All of the numbers in the following table come from calculations with HSE06, run in the unnamed code. They give the change in volume per atom, distance to the site's neighbours and density of states near the Fermi level of 9 chlorine-doped crystals.

```
crystal,crystal structure,defect,change in volume (%),mean distance to neighbours (Å),DOS within 0.4 eV of the Fermi level (states/eV per atom)
Zr5Te4,I4/m,"Cl-doped, cell of 27 atoms",-1.47,2.803,0.493
Hf5Te4,I4/m,"Cl-doped, cell of 27 atoms",-1.22,2.801,0.403
La2CuO4,I4/mmm,"Cl-doped, cell of 35 atoms",2.85,2.690,0.078
Cu2GeS3,Imm2,"Cl-doped, cell of 30 atoms",2.47,2.659,0.086
Zr2S,CdI2 type,"Cl-doped, cell of 27 atoms",0.10,2.633,0.355
TiS,NiAs type,"Cl-doped, cell of 36 atoms",0.28,2.540,0.395
HfN,rock salt,"Cl-doped, cell of 54 atoms",1.86,2.510,0.281
Sr2RuO4,I4/mmm,"Cl-doped, cell of 35 atoms",3.53,2.429,0.282
BaRuO3,P6_3/mmc,"Cl-doped, cell of 30 atoms",3.40,2.325,0.295
```

Reading down the column, we find that the density of states near the Fermi level is highest for Cl-doped Zr5Te4, at 0.493 states/eV per atom, and lowest for Cl-doped La2CuO4, at 0.078 states/eV per atom. As a rule of thumb for this table, a larger change in volume per atom mostly comes with a lower density of states near the Fermi level, even if not every pair of crystals follows it. The comparison of Cl-doped Sr2RuO4 with Cl-doped La2CuO4 goes against the trend. Although Cl-doped Sr2RuO4 has the larger change in volume per atom of the two, 3.53 % rather than 2.85 %, its density of states near the Fermi level is higher: 0.282 states/eV per atom against 0.078 states/eV per atom.